## Point defects in crystals that contain germanium compared by distance to the site's neighbours and change in volume per atom

The table below lists the distance to the site's neighbours and change in volume per atom of 12 point defects in crystals that contain germanium, all calculated with PBEsol in Quantum ESPRESSO 7.5.

| crystal | crystal structure | defect | mean distance to neighbours (Å) | change in volume (%) |
|---|---|---|---|---|
| ZnGeN2 | P3m1 | 11.1% Al | 1.89 | 0.405 |
| ZnGeH6 | R-3 | Li-doped, cell of 32 atoms | 2.01 | -16.609 |
| HfGeO4 | Cmmm | B-doped, −0.8% biaxial strain in the (010) plane, cell of 24 atoms | 2.10 | 1.605 |
| Ti3GeC2 | P6_3/mmc | 8.33% B | 2.17 | 0.705 |
| Si3Ge2Sn | P3m1 | 12.5% As | 2.50 | 0.104 |
| Ni3PtSiGe | P3m1 | 16.7% Pd | 2.54 | -0.274 |
| ZrGeO4 | F222 | 25% P, +1.5% biaxial strain in the (110) plane | 2.61 | 10.037 |
| PdPt3Si3Ge | Pm | 16.7% Ga | 2.66 | 0.452 |
| Ge | Ia-3 | 12.5% Sb | 2.73 | 6.083 |
| ZrGeTe | P4/nmm | 25% Hf | 2.93 | -0.291 |
| Ba4GeBr4 | P-43m | 12.5% S | 2.97 | -0.651 |
| Y4Ge3 | I-43d | 16.7% As | 3.03 | -0.858 |

At the top end for distance to the site's neighbours is Y4Ge3 with 16.7% As with 3.03 Å. At the bottom is ZnGeN2 with 11.1% Al with 1.89 Å. I don't see any clear relation between the change in volume per atom and the distance to the site's neighbours in this table.